### Calculated band gap, electron affinity and ionisation energy for films with (001) faces

Below are the band gap, electron affinity and ionisation energy for 9 films with (001) faces. All values were calculated with SCAN using VASP. Structures were not relaxed with the method used here but earlier, with r2SCAN.

\begin{tabular}{lrrrrr}
\hline
crystal & crystal structure & film & band gap (eV) & electron affinity (eV) & ionisation energy (eV) \\
\hline
RbF(001) & rock salt & 11.5 Å & 5.7 & 0.4 & 6.0 \\
CaBr2(001) & rutile & 11.0 Å & 4.9 & 1.8 & 6.6 \\
Al2Ge2O7(001) & C2/c & 4.6 Å & 3.9 & 3.0 & 6.9 \\
NaReO4(001) & I4\_1/a & 8.7 Å & 3.9 & 4.6 & 8.5 \\
SiGeO4(001) & C2 & 19.0 Å & 3.6 & 4.8 & 8.4 \\
TaAlO4(001) & P2/c & 4.9 Å & 3.1 & 4.0 & 7.1 \\
BiVO4(001) & I4\_1/a & 5.8 Å & 2.9 & 4.7 & 7.6 \\
GeO2(001) & P4\_12\_12 & 14.4 Å & 2.7 & 5.7 & 8.3 \\
PbSe(001) & rock salt & 9.3 Å & 1.0 & 3.7 & 4.7 \\
\hline
\end{tabular}

On the whole, the electron affinity is larger where the ionisation energy is higher. Against this tendency, CaBr2(001) has a higher ionisation energy than PbSe(001) (6.6 eV against 4.7 eV) and still a smaller electron affinity (1.8 eV against 3.7 eV). Compare NaReO4(001) and GeO2(001) as well. The ionisation energy of NaReO4(001) (8.5 eV) is higher than that of GeO2(001) (8.3 eV), while the electron affinity of NaReO4(001) is smaller, with 4.6 eV against 5.7 eV.